# Crystals that contain titanium: calculated Poisson's ratio, shear modulus and bulk modulus

We calculated the Poisson's ratio, shear modulus and bulk modulus of 10 crystals that contain titanium with PET-OMat-S in UPET, and the table collects the results.

\begin{tabular}{lrrr}
\hline
crystal & Poisson's ratio & shear modulus (GPa) & bulk modulus (GPa) \\
\hline
Hf2TiVO8 (P-1) & 0.290 & 101.2 & 207 \\
HfTiVN3 (I4mm) & 0.269 & 135.8 & 248 \\
Ti2W5 (Fmmm) & 0.344 & 78.1 & 224 \\
TiNbAl2Ru4 (R-3m) & 0.303 & 96.8 & 213 \\
TiWGe2 (Pmm2) & 0.329 & 59.7 & 155 \\
Ti2Ta2Al5Ni (P4mm) & 0.273 & 71.5 & 133 \\
Zr2TiTaSi8 (C222) & 0.202 & 100.8 & 136 \\
TiNbSi3Ge (C2) & 0.208 & 106.3 & 147 \\
TiVSi4 (P2\_1/m) & 0.248 & 85.3 & 141 \\
TiAlCoAg (Pmmm) & 0.344 & 46.2 & 133 \\
\hline
\end{tabular}

With Poisson's ratios of 0.269 and 0.273, HfTiVN3 and Ti2Ta2Al5Ni are almost equal in this respect. Their shear moduli, 135.8 GPa and 71.5 GPa, are not. A higher Poisson's ratio tends to go with a lower shear modulus in this table. Hf2TiVO8 and TiVSi4 go against this tendency: Hf2TiVO8 has the higher Poisson's ratio (0.290 against 0.248), yet its shear modulus, 101.2 GPa, is higher than that of TiVSi4, 85.3 GPa. Averaged over the 3 crystals that contain silicon, the Poisson's ratio is 0.219. For the remaining crystals the mean is 0.307.